## Crystals of space group P-1 that contain niobium: mean nearest-neighbour distance, lattice parameter b and band gap

The data set covers 13 crystals of space group P-1 that contain niobium. For each crystal it gives mean nearest-neighbour distance, lattice parameter b and band gap, calculated with PBEsol using the unnamed plane-wave code.

```
crystal	mean nearest-neighbour distance (Å)	b (Å)	band gap (eV)
ZrTa8Nb	2.825	5.49	0.00
TiTa8NbMo2	2.751	5.38	0.00
TaNbW2Si8	2.629	6.45	0.00
HfTa2Nb2C5	2.217	5.48	0.00
TaNb2WO8	2.000	5.64	0.00
Ta2NbWO8	1.998	5.62	0.00
NbBiO4	1.982	7.64	2.52
Nb2Cu3O8	1.900	5.43	0.00
TaNbO5	1.878	5.54	2.84
LuNb4AgO12	1.873	7.40	2.29
Nb2NiO6	1.842	7.37	0.86
NbAsO4	1.824	7.56	2.30
NbAlO4	1.800	7.49	2.73
```

The lattice parameter b ranges from 5.38 Å for TiTa8NbMo2 to 7.64 Å for NbBiO4. Where the band gap is larger, the lattice parameter b is usually larger too. TaNbO5 and LuNb4AgO12 run against this tendency. The band gap of TaNbO5 is larger, at 2.84 eV against 2.29 eV. Yet its lattice parameter b is smaller, at 5.54 Å against 7.40 Å. For the 7 crystals that contain tantalum, the lattice parameter b averages 5.66 Å. For all others it averages 7.15 Å.

The band gaps here come from PBEsol. They are usually smaller than measured gaps.